Net spin moment per atom, volume per atom and formation energy of crystals that contain manganese

For 7 crystals that contain manganese, the table gives the net spin moment per atom, volume per atom and formation energy as calculated with PBE+U using VASP.

```
crystal     structure  net moment per atom (μB)  volume per atom (Å³)  formation energy (eV/atom)
EuMn2SiC         Cmcm                     0.759                 14.68                       -0.17
MnCu2SnO4      Pmn2_1                     0.624                 13.63                       -1.32
VMnInO6        P4_2nm                     0.333                 10.99                       -1.96
MnTl2I6O18        R-3                     0.111                 16.77                       -0.98
KMnB3O6           P-1                     0.000                 13.71                       -2.68
RbK2MnO3         C2/m                     0.000                 19.57                       -1.67
NaMnRhF6       P4_2nm                     0.000                 13.55                       -2.53
```

Crystals with a higher formation energy tend to have a larger net spin moment per atom, though not in every case. Compared with MnCu2SnO4, MnTl2I6O18 has the higher formation energy (-0.98 eV/atom against -1.32 eV/atom) and still the smaller net spin moment per atom (0.111 μB against 0.624 μB). Of the crystals listed, EuMn2SiC has the highest formation energy, at -0.17 eV/atom, and KMnB3O6 the lowest, at -2.68 eV/atom.

Some of these crystals exist only on paper, and calculations of this kind do not show which of them can be made.